Calculated band gaps are given for 8 crystals that contain hafnium. The calculations were done with G0W0@PBEsol in VASP 6.6.1. Before these calculations, the structures had been relaxed with r2SCAN+D3(BJ). Unlike the other columns, the mean atomic mass is taken from the formula. No calculation is needed for it.

| crystal | structure | mean atomic mass (u) | band gap (eV) |
|---|---|---|---|
| HfCl4 | P2/c | 64.06 | 6.44 |
| ZrHfCl8 | P2 | 55.33 | 6.07 |
| HfS2 | CdI2 type | 80.87 | 1.89 |
| HfSnS4 | P-3m1 | 70.91 | 1.85 |
| ZrHf4S10 | C2/m | 75.05 | 1.79 |
| ZrHfS4 | P-3m1 | 66.33 | 1.66 |
| HfPtS4 | P2/m | 83.64 | 1.51 |
| HfSe2 | CdI2 type | 112.14 | 1.18 |

At the top of the range in band gap stands HfCl4, with 6.44 eV. At the bottom stands HfSe2, with 1.18 eV. On the whole, the mean atomic mass is lower in crystals whose band gap is larger. The trend is not without exceptions. Against this tendency, the mean atomic mass of HfS2 (80.87 u) is higher than that of ZrHfS4 (66.33 u), although HfS2 has a larger band gap (1.89 eV against 1.66 eV).